**Computed mean nearest-neighbour distance, density of states near the Fermi level, formation energy and density of selected crystals of space group P-6m2 that contain tin**

The following mean nearest-neighbour distance, density of states near the Fermi level, formation energy and density of 11 crystals of space group P-6m2 that contain tin come from calculations I ran in GPAW 26.7.0 with PBE.

```
crystal       mean nearest-neighbour distance (Å)  DOS within 0.2 eV of the Fermi level (states/eV per atom)  formation energy (eV/atom)  density (g/cm³)
Ba2Sn2Te3Se3                                3.027                                                      0.391                     −0.7957             5.63
SrGeSn                                      3.041                                                      0.449                     −0.4081             5.09
Hf3GeSn2                                    2.847                                                      0.457                     −0.1697             9.98
NiCuSn2                                     2.599                                                      0.400                     −0.1415             8.16
Al2AgPdSn2                                  2.719                                                      0.337                     −0.0721             6.69
GaFe6Sn                                     2.534                                                      0.588                     −0.0237             8.32
Zr3Mn3Sn2                                   2.984                                                      0.959                     −0.0144             7.29
CoCuSn2                                     2.570                                                      0.772                     −0.0073             8.24
Ta6GaSn                                     2.880                                                      1.208                      0.0428            14.36
Cu2PdSn                                     2.527                                                      0.478                      0.0716             8.40
Fe3Mo3Sn2                                   2.624                                                      0.534                      0.1521             9.04
```

I see a general tendency for density of states near the Fermi level and formation energy to increase together. The tendency does not hold for SrGeSn and Al2AgPdSn2. Although SrGeSn has the higher density of states near the Fermi level, 0.449 states/eV per atom compared with 0.337 states/eV per atom, its formation energy of −0.4081 eV/atom is lower than the −0.0721 eV/atom of Al2AgPdSn2. At the top end of density of states near the Fermi level is Ta6GaSn with 1.208 states/eV per atom. At the bottom end is Al2AgPdSn2 with 0.337 states/eV per atom.